The following table gives the density and Poisson's ratio for 16 crystals that contain germanium. The values are results of SevenNet-0 calculations run in SevenNet.

| crystal | density (g/cm³) | Poisson's ratio |
|---|---|---|
| Ti2GeO6 (C2) | 2.654 | 0.1404 |
| Ge2SnO6 (C2) | 4.262 | 0.2611 |
| Si4Ge3Sn3 (Imm2) | 4.504 | 0.3535 |
| Mg2SiGeSe6 (R3) | 4.612 | 0.3961 |
| Si3Ge3N8 (R3) | 4.629 | 0.2790 |
| MgZnGe2O6 (Cm) | 4.805 | 0.3280 |
| ZrSiGeSnO8 (Pm) | 5.596 | 0.2978 |
| ZrGe2SnO8 (Cmmm) | 5.904 | 0.2831 |
| ZrGeSn2O8 (Cmm2) | 6.084 | 0.2900 |
| Ni4Si3Ge (P2_1/m) | 6.482 | 0.3932 |
| Ni2SiGe (P2_1/m) | 7.022 | 0.3918 |
| Ti2NiPtGe2 (P-4m2) | 8.246 | 0.4104 |
| Pd2SiGe (Pmn2_1) | 8.293 | 0.4096 |
| Rh2SiGe (P2_1/c) | 8.615 | 0.3860 |
| InFe2Co4Ge (R-3m) | 8.900 | 0.4029 |
| NbW4MoSi8Ge4 (Amm2) | 9.142 | 0.3625 |

As a rule, though not without exceptions, a higher Poisson's ratio is accompanied by a higher density. Against this tendency, Mg2SiGeSe6 has a higher Poisson's ratio than ZrGeSn2O8 (0.3961 and 0.2900) but a lower density (4.612 g/cm³ and 6.084 g/cm³). Although the Poisson's ratio of Mg2SiGeSe6 (0.3961) is close to that of InFe2Co4Ge (0.4029), the two differ clearly in density, with 4.612 g/cm³ against 8.900 g/cm³. These calculations do not establish that each of the crystals can be prepared, and some have so far been described only on paper.